### Crystals that contain chlorine: calculated elastic constant C12, longitudinal speed of sound and minimum direct gap

The table below contains 6 crystals that contain chlorine, together with their elastic constant C12, longitudinal speed of sound and minimum direct gap as calculated in CP2K with PBE+D3.

```json
[
  {"crystal": "LiCl", "structure": "rock salt", "C12 (GPa)": 20.3, "longitudinal speed of sound (km/s)": 5.62, "minimum direct gap (eV)": 6.428},
  {"crystal": "KCl", "structure": "rock salt", "C12 (GPa)": 5.6, "longitudinal speed of sound (km/s)": 3.81, "minimum direct gap (eV)": 5.011},
  {"crystal": "NaCl", "structure": "rock salt", "C12 (GPa)": 10.4, "longitudinal speed of sound (km/s)": 4.57, "minimum direct gap (eV)": 4.989},
  {"crystal": "RbCl", "structure": "rock salt", "C12 (GPa)": 4.4, "longitudinal speed of sound (km/s)": 2.93, "minimum direct gap (eV)": 4.744},
  {"crystal": "CsRbCl2", "structure": "R-3m", "C12 (GPa)": 6.6, "longitudinal speed of sound (km/s)": 2.66, "minimum direct gap (eV)": 4.713},
  {"crystal": "AgCl", "structure": "rock salt", "C12 (GPa)": 39.7, "longitudinal speed of sound (km/s)": 3.29, "minimum direct gap (eV)": 2.945}
]
```

The longitudinal speed of sound is highest for LiCl, at 5.62 km/s, and lowest for CsRbCl2, at 2.66 km/s. Crystals with a higher longitudinal speed of sound tend to have a larger minimum direct gap as well.

One exception concerns NaCl and KCl. The longitudinal speed of sound is higher for NaCl (4.57 km/s) than for KCl (3.81 km/s), while the minimum direct gap of NaCl, at 4.989 eV, is smaller than that of KCl, at 5.011 eV. The series LiCl 5.62 km/s, NaCl 4.57 km/s, KCl 3.81 km/s, RbCl 2.93 km/s exchanges one element for the next heavier member of its group. At each step, the longitudinal speed of sound becomes smaller.